For 11 films that contain yttrium, the mean nearest-neighbour distance and surface energy were calculated with PBEsol using GPAW. The results are given below.

```
crystal           crystal structure    film  mean nearest-neighbour distance (Å)  surface energy (J/m²)
Y2PdPtBi2(11-20)                R3m   4.7 Å                                 2.70                   1.11
YSc(11-20)                  WC type   5.2 Å                                 3.18                   1.18
YAlSi(110)                     Cmcm  11.1 Å                                 2.70                   1.59
YTaO4(010)                     P2/c  16.3 Å                                 1.96                   0.75
YGa3(0001)                 P6_3/mmc   4.5 Å                                 2.70                   1.04
YC2(100)                     I4/mmm   7.2 Å                                 1.68                   1.42
LuYO3(11-20)               P6_3/mmc   5.5 Å                                 2.12                   1.40
YS(001)                   rock salt   5.5 Å                                 2.73                   0.64
YAlGe(010)                     Cmcm  20.6 Å                                 2.79                   1.42
Y4InN5(010)                    Immm   4.8 Å                                 2.27                   0.99
Y2C(10-11)                     R-3m   6.1 Å                                 2.32                   1.29
```

At 3.18 Å, the mean nearest-neighbour distance of YSc(11-20) is the largest in the set. That of YC2(100), 1.68 Å, is the smallest. The mean nearest-neighbour distance varies without clear dependence on the surface energy in this table.